Table of crystals that contain oxygen with their band gaps

Here are 12 crystals that contain oxygen with their band gaps. The values come from HSE06@PBE calculations run in GPAW 26.7.0. Before these calculations, the structures had been relaxed with PBEsol, which is another method. The mean atomic mass is taken from the formula, not from any of the calculations.

```json
[
  {"crystal": "BaSrHfSnO6", "structure": "I-4", "mean atomic mass (u)": 61.81, "band gap (eV)": 5.9},
  {"crystal": "Ga2CdO4", "structure": "Cc", "mean atomic mass (u)": 45.12, "band gap (eV)": 2.7},
  {"crystal": "Al2O3", "structure": "Ia-3", "mean atomic mass (u)": 20.39, "band gap (eV)": 7.2},
  {"crystal": "BeAg2SiO4", "structure": "Pc", "mean atomic mass (u)": 39.60, "band gap (eV)": 2.6},
  {"crystal": "Zr2HfSiO8", "structure": "I-4", "mean atomic mass (u)": 43.08, "band gap (eV)": 6.2},
  {"crystal": "YTaO4", "structure": "P2/c", "mean atomic mass (u)": 55.64, "band gap (eV)": 5.9},
  {"crystal": "SrAl4O7", "structure": "C2/c", "mean atomic mass (u)": 25.63, "band gap (eV)": 5.6},
  {"crystal": "NaIBr2O2", "structure": "Cmcm", "mean atomic mass (u)": 56.95, "band gap (eV)": 3.0},
  {"crystal": "La4Zr2HfO12", "structure": "R-3", "mean atomic mass (u)": 58.35, "band gap (eV)": 6.0},
  {"crystal": "CO2", "structure": "C222_1", "mean atomic mass (u)": 14.67, "band gap (eV)": 9.3},
  {"crystal": "MgZn3O4", "structure": "I-42m", "mean atomic mass (u)": 35.56, "band gap (eV)": 3.1},
  {"crystal": "LuAsO4", "structure": "I4_1/amd", "mean atomic mass (u)": 52.31, "band gap (eV)": 5.7}
]
```

As far as this table goes, the mean atomic mass doesn't follow the band gap in any consistent way. The largest band gap here belongs to CO2, at 9.3 eV. The smallest band gap belongs to BeAg2SiO4, at 2.6 eV. SrAl4O7 and LuAsO4 are practically tied on band gap (5.6 eV vs. 5.7 eV), while the mean atomic mass differs clearly (25.63 u vs. 52.31 u).